### Calculated mean nearest-neighbour distance and surface energy of films with (010) faces

Using UPET 0.3.1 with PET-OMAD-S, I obtained mean nearest-neighbour distance and surface energy for 10 films with (010) faces. These are listed in the table.

| crystal | crystal structure | film | mean nearest-neighbour distance (Å) | surface energy (J/m²) |
|---|---|---|---|---|
| VTlO3(010) | Pbcm | 5.5 Å | 1.853 | 0.206 |
| W2C(010) | Pbcn | 6.0 Å | 2.072 | 3.461 |
| Mg2ZnO3(010) | Immm | 6.3 Å | 2.100 | 0.893 |
| Pt2SiGe(010) | Pmc2_1 | 18.2 Å | 2.419 | 1.877 |
| Al3InAs4(010) | Cm | 8.2 Å | 2.458 | 0.629 |
| AlGa4InAs6(010) | Cm | 18.2 Å | 2.458 | 0.612 |
| Cd4Se3S(010) | Cm | 4.3 Å | 2.510 | 0.289 |
| HfSi(010) | Pnma | 3.8 Å | 2.538 | 2.078 |
| Cd3TeSeS(010) | Imm2 | 4.4 Å | 2.545 | 0.271 |
| NaLaZn2Ag2(010) | Cm | 7.0 Å | 2.738 | 0.803 |

I find the highest surface energy for W2C(010) (3.461 J/m²) and the lowest for VTlO3(010) (0.206 J/m²). I see no clear relation between the mean nearest-neighbour distance and the surface energy in this table. Cd4Se3S(010) and HfSi(010) have nearly the same mean nearest-neighbour distance (2.510 Å and 2.538 Å), but clearly different surface energies: 0.289 J/m² and 2.078 J/m².